**Formation energy, maximum zone-centre phonon frequency without LO shift, mean nearest-neighbour distance and density of crystals that contain germanium: calculated values**

Calculated values of the formation energy, maximum zone-centre phonon frequency without LO shift, mean nearest-neighbour distance and density are reported here for 13 crystals that contain germanium. All calculations were carried out in VASP at the r2SCAN level.

| crystal | structure | formation energy (eV/atom) | max. phonon at Γ, no LO shift (cm⁻¹) | mean nearest-neighbour distance (Å) | density (g/cm³) |
|---|---|---|---|---|---|
| CdGeSe2 | P4/mmm | -0.39 | 155.16 | 2.826 | 6.3 |
| GeSnTeS | R3m | -0.20 | 213.48 | 2.764 | 5.4 |
| CdAg2GeTe4 | I-42m | -0.21 | 220.55 | 2.693 | 5.9 |
| PtGeTeS | R3m | -0.04 | 221.39 | 2.646 | 8.8 |
| ThNi2Ge2 | I4/mmm | -0.73 | 251.23 | 2.532 | 9.8 |
| Ru2SiGe | Heusler | -0.40 | 271.31 | 2.570 | 9.6 |
| Rh3Ge2Se2 | R-3m | -0.25 | 310.40 | 2.482 | 8.5 |
| Ti2SiGe | C2/m | -0.49 | 352.64 | 2.623 | 5.3 |
| Si2Ge3Sn | I-4m2 | 0.07 | 391.84 | 2.458 | 4.6 |
| SiGe3 | P-6m2 | 0.03 | 407.25 | 2.409 | 4.6 |
| SiGe | Ama2 | 0.01 | 477.46 | 2.378 | 3.9 |
| Sr6GeO8 | Fm-3m | -2.76 | 494.20 | 2.272 | 4.8 |
| GeO2 | P3_121 | -1.75 | 937.50 | 1.761 | 4.2 |

Where the mean nearest-neighbour distance is larger, the maximum zone-centre phonon frequency without LO shift is mostly lower. One exception is given by Ti2SiGe, whose mean nearest-neighbour distance (2.623 Å) is larger than that of ThNi2Ge2 (2.532 Å) while its maximum zone-centre phonon frequency without LO shift (352.64 cm⁻¹) is higher than that of ThNi2Ge2 (251.23 cm⁻¹). The mean maximum zone-centre phonon frequency without LO shift is 218.47 cm⁻¹ for the 3 crystals that contain tellurium and 404.90 cm⁻¹ for all others.